Table of volume per atom, minimum direct gap and effective electron mass for crystals that contain chlorine

For 14 crystals that contain chlorine we calculated the volume per atom, minimum direct gap and effective electron mass with PBE+D3(BJ), using VASP 6.6.1, and the results are collected in the following table. We list the mean atomic mass for reference. It is worked out from the formula, not from the calculations.

```
crystal                volume per atom (Å³)  minimum direct gap (eV)  electron mass (mₑ)  mean atomic mass (u)
HgH4C4N2Cl2 (C2/m)                   13.177                      2.4                1.99                 27.04
GaCuAsCl (I2_12_12_1)                21.917                      0.5                0.10                 60.91
BeCl2 (Ibam)                         22.099                      6.8                0.66                 26.64
ZnCdCl4 (C2/m)                       23.100                      3.8                0.37                 53.27
AlCuBr2Cl2 (Cm)                      23.277                      1.6                0.40                 53.54
MgCdCl4 (C2/m)                       23.562                      4.1                0.45                 46.42
CaZnCl4 (P2/m)                       24.322                      3.8                0.46                 41.21
MgB2Cl8 (P-3m1)                      24.529                      3.5                0.74                 29.96
NaInCl4 (C2/m)                       25.538                      3.2                0.54                 46.60
CaCdCl4 (C2/m)                       26.122                      3.8                0.48                 49.05
SiAsCl (Ima2)                        26.720                      1.1                0.61                 46.15
BiSbSe2Cl2 (P2_1/m)                  27.099                      1.5                0.31                 93.26
CdHg3Cl8 (P-42m)                     27.871                      1.8                0.32                 83.15
AuBiCl4 (C2/m)                       28.745                      1.1                0.72                 91.29
```

As a rule of thumb for this table, the mean atomic mass is lower in crystals whose effective electron mass is larger. The tendency does not hold everywhere. Compare AuBiCl4 and MgCdCl4: the effective electron mass is 0.72 mₑ for AuBiCl4 and 0.45 mₑ for MgCdCl4, while the mean atomic mass is 91.29 u for AuBiCl4 and 46.42 u for MgCdCl4, so the mean atomic mass of AuBiCl4 is higher.